Bismuth-doped crystals that contain selenium: calculated substitution energy, distance to the site's neighbours, change in volume per atom and maximum gap near the Fermi level

For 10 bismuth-doped crystals that contain selenium we collect here the substitution energy, distance to the site's neighbours, change in volume per atom and maximum gap near the Fermi level, obtained from calculations with r2SCAN+rVV10 in the unnamed plane-wave code.

```
crystal,crystal structure,defect,substitution energy (eV),mean distance to neighbours (Å),change in volume (%),max. gap near the Fermi level (eV)
Ga2Se3,I4_1md,"Bi-doped, cell of 40 atoms",2.310,2.71,1.6,1.32
GeSe2,I-42d,"Bi-doped, cell of 48 atoms",1.220,2.72,0.5,0.74
Ge7SnSe8,Cm,"Bi-doped, cell of 32 atoms",1.897,2.78,0.8,0.73
MgPbTeSe,R3m,"Bi-doped, cell of 28 atoms",1.539,3.12,0.0,0.71
GeSe,Pnma,"Bi-doped, cell of 32 atoms",1.847,2.79,0.8,0.69
Sb2TeSe2,R3m,"Bi-doped, cell of 35 atoms",-0.444,2.96,0.6,0.52
Ag3SeNO3,R3c,"Bi-doped, cell of 32 atoms",1.317,2.05,1.4,0.49
Ge4TeSeS2,Pm,"Bi-doped, cell of 32 atoms",1.085,2.79,0.3,0.35
Ge2Sb4Te7Se,Cm,"Bi-doped, cell of 28 atoms",-0.288,3.10,0.6,0.32
Sb2Te2Se,R-3m,"Bi-doped, cell of 35 atoms",-0.361,3.05,0.5,0.23
```

On the whole, the maximum gap near the Fermi level is larger in crystals whose substitution energy is higher, although not in every case. The tendency breaks down for Bi-doped GeSe and Bi-doped GeSe2: Bi-doped GeSe has the higher substitution energy of the two (1.847 eV against 1.220 eV), yet its maximum gap near the Fermi level (0.69 eV) is smaller than that of Bi-doped GeSe2 (0.74 eV). A further exception involves Bi-doped Ge4TeSeS2 and Bi-doped Sb2TeSe2: Bi-doped Ge4TeSeS2 has the higher substitution energy (1.085 eV against −0.444 eV), yet its maximum gap near the Fermi level is smaller than that of Bi-doped Sb2TeSe2 (0.35 eV against 0.52 eV). A useful split is between the 3 crystals that contain antimony and the others. The mean substitution energy is −0.364 eV for the former and 1.602 eV for the latter. The substitution energy spans a range from −0.444 eV for Bi-doped Sb2TeSe2 to 2.310 eV for Bi-doped Ga2Se3.

All defects considered here are neutral. Their energies are given for atoms exchanged with the pure elements.